Computed surface energy, mean nearest-neighbour distance and band gap of some films with (11-20) faces

The table collects calculated surface energy, mean nearest-neighbour distance and band gap for 9 films with (11-20) faces. The method was PBE, and the program Quantum ESPRESSO 7.5.

```
crystal           crystal structure   film  surface energy (J/m²)  mean nearest-neighbour distance (Å)  band gap (eV)
SrHfCO(11-20)                   R3m  3.4 Å                  1.026                                2.158            0.6
AlInSbP(11-20)                 P3m1  8.5 Å                  0.218                                2.513            0.9
WMo2(11-20)                   P-3m1  9.0 Å                  2.967                                2.673            0.0
AlIn4P5(11-20)                  R3m  6.2 Å                  0.650                                2.497            0.8
Ti2CN(11-20)                   R-3m  6.1 Å                  3.109                                2.008            0.0
LaLuO3(11-20)                  P3m1  7.5 Å                  0.932                                2.166            2.8
TaNbCN(11-20)                   R3m  6.3 Å                  2.704                                2.093            0.0
SnPb2Se2S(11-20)               P3m1  4.3 Å                  0.150                                2.745            1.4
BaHfBiSb(11-20)                 R3m  4.4 Å                  0.436                                3.011            0.8
```

Looking down the column for surface energy, we find the highest value for Ti2CN(11-20) (3.109 J/m²) and the lowest for SnPb2Se2S(11-20) (0.150 J/m²). There is a tendency for band gap and surface energy to run in opposite directions: a larger band gap generally comes with a lower surface energy. Not every pair fits, however. For LaLuO3(11-20) and AlInSbP(11-20) the band gap is 2.8 eV and 0.9 eV, and the surface energy is 0.932 J/m² and 0.218 J/m², so the larger band gap here goes with the higher surface energy. If we separate the 3 crystals that contain carbon from the rest, we find a mean surface energy of 2.280 J/m² for them and of 0.892 J/m² for the others.